**Crystals that contain nickel compared by formation energy, mean nearest-neighbour distance and density of states near the Fermi level**

This table holds calculated values of formation energy, mean nearest-neighbour distance and density of states near the Fermi level for 14 crystals that contain nickel. The calculations used PBEsol and were run in the unnamed code. Whether each of these crystals can actually be made is not settled by such calculations, and some are known only on paper.

| crystal | formation energy (eV/atom) | mean nearest-neighbour distance (Å) | DOS within 0.2 eV of the Fermi level (states/eV per atom) |
|---|---|---|---|
| Al3NiCuIr (P4mm) | -0.613 | 2.526 | 0.2 |
| TiNi2Pt2Mo (Cm) | -0.499 | 2.621 | 0.7 |
| Ga3Ni2 (P-3m1) | -0.455 | 2.416 | 0.3 |
| Ni4SiGe (P-6m2) | -0.446 | 2.323 | 0.6 |
| NiRu2Si6 (I4/mmm) | -0.389 | 2.380 | 0.4 |
| Ti2NiMo (Heusler) | -0.300 | 2.633 | 0.5 |
| CoNiRuGe6 (Imm2) | -0.184 | 2.437 | 0.4 |
| Ni3Cu3Sn2 (R-3m) | -0.089 | 2.550 | 0.4 |
| Nb2VNi (Ama2) | -0.071 | 2.504 | 1.3 |
| NiCu3 (I4/mmm) | 0.012 | 2.488 | 0.5 |
| NiCu2Sn (Heusler) | 0.015 | 2.588 | 0.4 |
| Ni6PtRu (Pmm2) | 0.046 | 2.491 | 1.6 |
| CoNiW4 (R-3m) | 0.752 | 2.392 | 1.1 |
| NiGeC (half-Heusler) | 1.020 | 2.240 | 0.4 |

Knowing the formation energy of a crystal here says little about its mean nearest-neighbour distance. No crystal in the table exceeds the mean nearest-neighbour distance of Ti2NiMo, and none falls below that of NiGeC.